### Calculated maximum atomic spin moment and substitution energy of nickel-doped crystals

We report the maximum atomic spin moment and substitution energy of 16 nickel-doped crystals. Every value results from a calculation with PBE in VASP.

| crystal | crystal structure | defect | max. spin moment of an atom (μB) | substitution energy (eV) |
|---|---|---|---|---|
| SrMn2O4 | I4_1/a | Ni-doped, cell of 28 atoms | 3.44 | 2.32 |
| MnCoSb | half-Heusler | Ni-doped, cell of 24 atoms | 3.32 | -0.32 |
| Zn5CdO6 | Pmm2 | Ni-doped, cell of 24 atoms | 1.56 | 2.12 |
| MgZnO2 | Pmn2_1 | Ni-doped, cell of 32 atoms | 1.56 | 2.24 |
| MgZn2O3 | Cmc2_1 | Ni-doped, cell of 24 atoms | 1.56 | 2.23 |
| NbCrP | Pnma | Ni-doped, cell of 24 atoms | 1.25 | -0.43 |
| CaCoAgAs2 | I-4m2 | Ni-doped, cell of 30 atoms | 1.21 | -0.53 |
| Li2S | antifluorite | Ni-doped, cell of 48 atoms | 0.84 | 2.83 |
| NaSc2AgTe2Se2 | P4/mmm | Ni-doped, cell of 32 atoms | 0.81 | 0.14 |
| SrLiSbS3 | P2_1/c | Ni-doped, cell of 24 atoms | 0.78 | 2.61 |
| CuInS2 | I-42d | Ni-doped, cell of 32 atoms | 0.72 | 0.56 |
| SrCo2As2 | I4/mmm | Ni-doped, cell of 25 atoms | 0.67 | -0.07 |
| Mn2AlB2 | Cmmm | Ni-doped, cell of 25 atoms | 0.49 | 0.66 |
| TiNbCo4 | F-43m | Ni-doped, cell of 24 atoms | 0.44 | -0.03 |
| TaCo2 | cubic Laves | Ni-doped, cell of 24 atoms | 0.31 | -0.02 |
| Al2CoRh | P4/mmm | Ni-doped, cell of 32 atoms | 0.28 | 0.94 |

The entries do not reveal a consistent dependence of the substitution energy on the maximum atomic spin moment. The 3 crystals that contain manganese have a mean maximum atomic spin moment of 2.42 μB, and the remaining ones a mean maximum atomic spin moment of 0.92 μB. All defects are neutral, and their energies refer to atoms exchanged with the pure elements.